Below you will find 15 films with (010) faces that contain tin. Their mean nearest-neighbour distance and work function were calculated with PBEsol, and GPAW was the program used.

| crystal | crystal structure | film | mean nearest-neighbour distance (Å) | work function (eV) |
|---|---|---|---|---|
| HfSnO4(010) | Cmmm | 3.4 Å | 2.039 | 5.932 |
| Hf3Sn3S2O10(010) | – | 10 Å, S at the surface | 2.089 | 5.368 |
| Si2Ge2SnC(010) | Imm2 | 3.8 Å | 2.276 | 4.566 |
| VGeSn(010) | Fdd2 | 4.5 Å | 2.548 | 4.438 |
| Ge2Sn3Pb(010) | Imm2 | 20.1 Å | 2.706 | 4.380 |
| SiGeSn2(010) | Cm | 8.2 Å | 2.606 | 4.379 |
| Si3GeSn6As2(010) | – | 8 Å, As at the surface | 2.590 | 4.357 |
| Sn3Te2Se(010) | C2/m | 6.6 Å | 2.979 | 4.204 |
| In2Sn(010) | C2/m | 5.0 Å | 3.140 | 4.177 |
| In2CdSn3(010) | – | 10 Å, Cd at the surface | 3.054 | 4.082 |
| Ga4Si3Ge3Sn2(010) | – | 8 Å, Ga at the surface | 2.579 | 4.060 |
| InSn(010) | – | 10 Å, In at the surface | 3.136 | 4.027 |
| In2TlSn3(010) | – | 10 Å, Tl at the surface | 3.153 | 3.846 |
| BaCaGeSn(010) | – | 9 Å, Ba at the surface | 2.887 | 2.767 |
| Ca2GaSn(010) | Amm2 | 4.5 Å | 2.834 | 2.138 |

Looking down the column, HfSnO4(010) has the largest work function in the table (5.932 eV), while Ca2GaSn(010) has the smallest (2.138 eV). As a general pattern, the mean nearest-neighbour distance tends to be smaller where the work function is larger. Some crystals may not follow it.

Looking closely, In2Sn(010) and Ca2GaSn(010) do not fit the pattern. The work function is 4.177 eV for In2Sn(010) and 2.138 eV for Ca2GaSn(010), while the mean nearest-neighbour distance is 3.140 Å for In2Sn(010) and 2.834 Å for Ca2GaSn(010), so the mean nearest-neighbour distance of In2Sn(010) is larger. Compare Ga4Si3Ge3Sn2(010) and InSn(010): their work function is nearly the same (4.060 eV and 4.027 eV), but their mean nearest-neighbour distance differs clearly (2.579 Å and 3.136 Å).